So far, 18 crystals of space group P4/mmm that contain oxygen have been calculated with PBE in SIESTA 5.4.2, and their density of states near the Fermi level and maximum atomic spin moment are listed in the table.

```
crystal    DOS within 0.2 eV of the Fermi level (states/eV per atom)  max. spin moment of an atom (μB)
Ba2NbFeO6                                                      0.227                              3.60
NbFeSn2O6                                                      0.245                              3.55
Ca2VFeO6                                                       0.257                              2.84
Ca2TaFeO6                                                      0.258                              3.39
Sr2RuBiO6                                                      0.268                              1.83
Ca2NbFeO6                                                      0.275                              3.31
VCdSO2                                                         0.279                              0.93
SrFe2SnO6                                                      0.289                              2.95
Sr2TiCrO6                                                      0.314                              1.80
La2VCrO6                                                       0.314                              2.57
HfRuPb2O6                                                      0.332                              1.18
Ba2MnCrO6                                                      0.460                              2.95
SrHfFe2O6                                                      0.489                              2.43
LaVSO2                                                         0.540                              1.54
BaHfFe2O6                                                      0.583                              2.57
LiLaRu2O6                                                      0.693                              0.39
LiCoO2                                                         0.700                              2.10
KLaRu2O6                                                       0.717                              0.31
```

Where the maximum atomic spin moment is larger, the density of states near the Fermi level is usually lower. Against this trend, BaHfFe2O6 has a larger maximum atomic spin moment than VCdSO2 (2.57 μB and 0.93 μB), but its density of states near the Fermi level of 0.583 states/eV per atom is higher than the 0.279 states/eV per atom of VCdSO2.

Going down the group in Ca2VFeO6 2.84 μB, Ca2NbFeO6 3.31 μB, Ca2TaFeO6 3.39 μB, the maximum atomic spin moment increases every time. The largest maximum atomic spin moment in the table belongs to Ba2NbFeO6, at 3.60 μB, and the smallest to KLaRu2O6, at 0.31 μB. Averaged over the 4 crystals that contain ruthenium, the maximum atomic spin moment is 0.93 μB, compared with 2.61 μB for all others.